# A look at formation energy, density of states near the Fermi level and volume per atom across crystals that contain nitrogen

Below you'll find the formation energy, density of states near the Fermi level and volume per atom of 19 crystals that contain nitrogen. Everything was calculated in VASP at the LDA level. Just to be clear, the mean atomic mass comes from the formula, not from the calculations.

| crystal | structure | mean atomic mass (u) | formation energy (eV/atom) | DOS within 0.2 eV of the Fermi level (states/eV per atom) | volume per atom (Å³) |
|---|---|---|---|---|---|
| Ga4Sb2AsN | R3m | 76 | 0.0155 | 0.20 | 22.02 |
| Cd3BiAs2N | P-6m2 | 101 | 0.2906 | 0.25 | 25.24 |
| TaNbV2CN3 | P4mm | 54 | -1.1590 | 0.60 | 9.55 |
| Sc3AuN | Pm-3m | 69 | -1.3477 | 1.32 | 16.02 |
| Ti2Nb2VN5 | R3m | 40 | -1.7283 | 0.47 | 9.44 |
| NbWCN | Pmn2_1 | 76 | -0.8196 | 0.13 | 10.38 |
| V3CN2 | R32 | 32 | -1.1380 | 0.63 | 8.39 |
| Hf2TaNbCN3 | P4mm | 86 | -1.5512 | 0.35 | 10.91 |
| VWN | Cm | 83 | -0.8420 | 0.74 | 11.04 |
| Ti3CN2 | P-3m1 | 31 | -1.7755 | 0.37 | 9.33 |
| Al4Sb2AsN | R3m | 55 | -0.1655 | 0.20 | 22.01 |
| AlGa2AsN2 | P3m1 | 45 | -0.5883 | 0.18 | 13.78 |
| Li5MoAs2N | P4/mmm | 33 | -0.6028 | 0.36 | 12.85 |
| NbAlN2 | P-3m1 | 37 | -1.4376 | 0.28 | 9.35 |
| Mn6ZnGaN2 | Fm-3m | 49 | -0.4405 | 0.92 | 10.07 |
| CuBiN2 | I-42d | 75 | 0.6033 | 0.44 | 14.03 |
| AlB3SbN3 | P3m1 | 28 | -0.7334 | 0.11 | 9.53 |
| TaVN | P3m1 | 82 | -1.1120 | 0.45 | 11.62 |
| V2N | I4_1/amd | 39 | -1.1559 | 0.86 | 10.21 |

- Roughly speaking, crystals with a higher formation energy tend to have a larger volume per atom too.
- One exception is Mn6ZnGaN2 against Sc3AuN: Mn6ZnGaN2 has the higher formation energy (-0.4405 eV/atom versus -1.3477 eV/atom), but its volume per atom is smaller, 10.07 Å³ versus 16.02 Å³.
- If you split off the 5 crystals that contain arsenic, their average formation energy is -0.2101 eV/atom, compared with -1.0455 eV/atom for the others.